Crystals of space group P4/mmm that contain fluorine: Debye temperature, shear modulus and density

The table below lists Debye temperature, shear modulus and density for 12 crystals of space group P4/mmm that contain fluorine. All values were calculated with SevenNet-l3i5 in SevenNet.

```
crystal	elastic Debye temperature (K)	shear modulus (GPa)	density (g/cm³)
Ag2ClF	106	4.12	5.88
Cs2HgPbF6	200	16.66	5.94
CdPbF4	232	20.85	6.92
RbKZn2F6	388	34.48	4.27
TaTeF2	285	37.13	6.29
NbSF2	419	39.01	3.32
NbSeF2	376	39.90	4.05
RbKMg2F6	476	41.42	3.48
NaNb4O5F	449	56.66	5.54
Nb4TlO5F	396	60.34	7.28
Al2GaF9	659	69.38	3.22
RbNb4O5F	481	73.54	6.03
```

Crystals with a higher shear modulus mostly have a higher Debye temperature as well. It is a tendency, not a strict rule. Against this, Nb4TlO5F has a higher shear modulus than RbKMg2F6 (60.34 GPa against 41.42 GPa). Its Debye temperature, 396 K, is lower than that of RbKMg2F6, 476 K. RbNb4O5F comes out with the highest shear modulus, 73.54 GPa. At the other end is Ag2ClF, with 4.12 GPa.